Using GPAW 26.7.0 with PBE+D3(BJ), we computed band gap and electron affinity for 6 films with (010) faces that contain oxygen. The values follow. All crystal structures had been relaxed with PBE before these calculations.

<table>
<tr><th>crystal</th><th>crystal structure</th><th>film</th><th>band gap (eV)</th><th>electron affinity (eV)</th></tr>
<tr><td>GeSnO4(010)</td><td>P2_1/c</td><td>9.4 Å</td><td>1.498</td><td>6.47</td></tr>
<tr><td>SnSiO4(010)</td><td>Cmmm</td><td>13.0 Å</td><td>1.288</td><td>5.87</td></tr>
<tr><td>Ge2N2O(010)</td><td>Cmc2_1</td><td>5.8 Å</td><td>1.614</td><td>4.64</td></tr>
<tr><td>Al2O3(010)</td><td>Pnnm</td><td>9.7 Å</td><td>3.236</td><td>4.14</td></tr>
<tr><td>SiGeN2O(010)</td><td>Cc</td><td>5.7 Å</td><td>2.076</td><td>4.08</td></tr>
<tr><td>ZnBe3O4(010)</td><td>Amm2</td><td>17.0 Å</td><td>2.491</td><td>4.05</td></tr>
</table>

A larger electron affinity mostly goes with a smaller band gap. This does not hold for GeSnO4(010) and SnSiO4(010). Although GeSnO4(010) has the larger electron affinity (6.47 eV against 5.87 eV), its band gap of 1.498 eV is larger than the 1.288 eV of SnSiO4(010).